Computed minimum direct gap and mean nearest-neighbour distance of crystals that contain cadmium

The table below lists the minimum direct gap and mean nearest-neighbour distance of 8 crystals that contain cadmium, all calculated with PBEsol in ABINIT.

| crystal | structure | minimum direct gap (eV) | mean nearest-neighbour distance (Å) |
|---|---|---|---|
| MgCdC2O6 | R-3 | 4.634 | 1.4701 |
| ZnCd5Se6 | P3m1 | 0.489 | 2.5842 |
| Be2CdS3 | I-4m2 | 2.610 | 2.1828 |
| ZnCdTe2 | P3m1 | 0.713 | 2.6808 |
| CdMoSiO6 | P312 | 2.142 | 1.8588 |
| ZnCd5Te6 | P3m1 | 0.629 | 2.7654 |
| ZnCd2S3 | P3m1 | 1.128 | 2.4186 |
| ZnCd5S6 | P3m1 | 1.043 | 2.4699 |

Looking at the mean nearest-neighbour distance, the values span from 1.4701 Å for MgCdC2O6 to 2.7654 Å for ZnCd5Te6. As a rule of thumb for this table, a larger minimum direct gap goes along with a smaller mean nearest-neighbour distance, though not in every case. Be2CdS3 and CdMoSiO6 break the pattern: Be2CdS3 has the larger minimum direct gap of the two (2.610 eV versus 2.142 eV), and still its mean nearest-neighbour distance (2.1828 Å) is larger than that of CdMoSiO6 (1.8588 Å). The series ZnCd5S6 2.4699 Å, ZnCd5Se6 2.5842 Å, ZnCd5Te6 2.7654 Å replaces one element by the next heavier one in its group, and the mean nearest-neighbour distance increases each time.